Using the unnamed code with r2SCAN, distance to the site's neighbours, density of states near the Fermi level and change in volume per atom were computed for 9 point defects in crystals that contain tantalum, and these values make up the table below.

```
crystal    crystal structure                      defect  mean distance to neighbours (Å)  DOS within 0.4 eV of the Fermi level (states/eV per atom)  change in volume (%)
TaSi2                   Fddd                    12.5% Zr                            2.897                                                       0.26                 1.373
TaAl3                 I4/mmm                      20% Zr                            2.855                                                       0.21                 2.098
TaW3Si8               I4/mmm  Bi-doped, cell of 24 atoms                            2.764                                                       0.20                 4.063
TaNbP2                    Cm  Te-doped, cell of 36 atoms                            2.673                                                       0.24                 1.834
Zr2Ta5C7                C2/m  Hf-doped, cell of 28 atoms                            2.297                                                       0.27                 0.803
TaNbC2                  R-3m  Zr-doped, cell of 28 atoms                            2.286                                                       0.31                 0.997
TaC                  WC type  Mo-doped, cell of 36 atoms                            2.249                                                       0.68                −0.500
TiTa2CN2                  Pm                       25% B                            2.248                                                       0.38                 0.919
Ta4Nb4CN3               P3m1   W-doped, cell of 48 atoms                            2.153                                                       0.40                −0.292
```

As a rule, though not without exceptions, a larger change in volume per atom goes with a lower density of states near the Fermi level in this table. Zr-doped TaNbC2 runs against this trend. Its change in volume per atom is larger than that of Hf-doped Zr2Ta5C7 (0.997 % against 0.803 %), yet its density of states near the Fermi level is higher (0.31 states/eV per atom against 0.27 states/eV per atom). If only the 5 crystals that contain carbon are taken, the mean change in volume per atom is 0.385 %. Without them it is 2.342 %. At the top of the range stands Bi-doped TaW3Si8, with a change in volume per atom of 4.063 %. At the bottom stands Mo-doped TaC, with −0.500 %.